### Calculated formation energy and refractive index of crystals of four elements

The following table gives the formation energy and refractive index for 8 crystals of four elements. Every entry is the result of a PBE calculation performed with ABINIT.

```
crystal    structure  formation energy (eV/atom)  long-wavelength refractive index
ScAl2InN4       P3m1                      -0.983                              2.43
NaLiBrCl         R3m                      -1.726                              1.70
MgZn2SeS2       P3m1                      -0.972                              2.39
CsRbICl         P4mm                      -1.799                              1.57
ScAl2GaN4         Pm                      -1.170                              2.35
CsKICl           R3m                      -1.804                              1.61
ScAl2GaN4         Cm                      -1.162                              2.36
YScInN3         P3m1                      -1.071                              3.07
```

- A higher refractive index goes, in most cases, with a higher formation energy.
- A counterexample: YScInN3 (refractive index 3.07, formation energy -1.071 eV/atom) and MgZn2SeS2 (refractive index 2.39, formation energy -0.972 eV/atom). The refractive index of YScInN3 is higher, yet its formation energy is lower.
- Among the crystals that contain chlorine, of which there are 3, the refractive index averages 1.63, while among the rest it averages 2.52.